**Table: Fermi velocity and mean nearest-neighbour distance of crystals with the half-Heusler structure that contain germanium**

For 6 crystals with the half-Heusler structure that contain germanium, the Fermi velocity and mean nearest-neighbour distance were calculated with r2SCAN using GPAW. The results are tabulated below.

| crystal | mean Fermi velocity (×10⁵ m/s) | mean nearest-neighbour distance (Å) |
|---|---|---|
| AlAgGe | 8.01 | 2.6647 |
| InCuGe | 9.22 | 2.6816 |
| InAuGe | 9.74 | 2.7856 |
| ScHgGe | 4.49 | 2.8033 |
| ScInGe | 4.61 | 2.8727 |
| ScTlGe | 4.46 | 2.9084 |

ScTlGe came out with the largest mean nearest-neighbour distance (2.9084 Å), while AlAgGe had the smallest mean nearest-neighbour distance (2.6647 Å). The table showed a tendency for the Fermi velocity to be lower in crystals whose mean nearest-neighbour distance was larger. InAuGe and AlAgGe were one exception. Although InAuGe had the larger mean nearest-neighbour distance (2.7856 Å, against 2.6647 Å for AlAgGe), its Fermi velocity of 9.74 ×10⁵ m/s was higher than the 8.01 ×10⁵ m/s of AlAgGe.